### Results for crystals of space group Pmma that contain oxygen: net spin moment per atom and lattice parameter c

The table lists net spin moment per atom and lattice parameter c for 7 crystals of space group Pmma that contain oxygen, calculated with PBE+U in VASP.

```
crystal    net moment per atom (μB)  c (Å)
SrScFe2O5                      0.11  7.821
BaLaFe2O5                      0.11  7.809
SrLuFe2O5                      0.00  7.579
SrLuNi2O5                      0.33  7.550
RbTa2CoO7                      0.18  5.524
V2AgO4                         0.43  5.204
MnPdO3                         0.00  5.050
```

In this set, the lattice parameter c does not follow the net spin moment per atom in any clear way. Crystals that contain iron, 3 in all, show a mean net spin moment per atom of 0.07 μB. For the others the mean is 0.23 μB.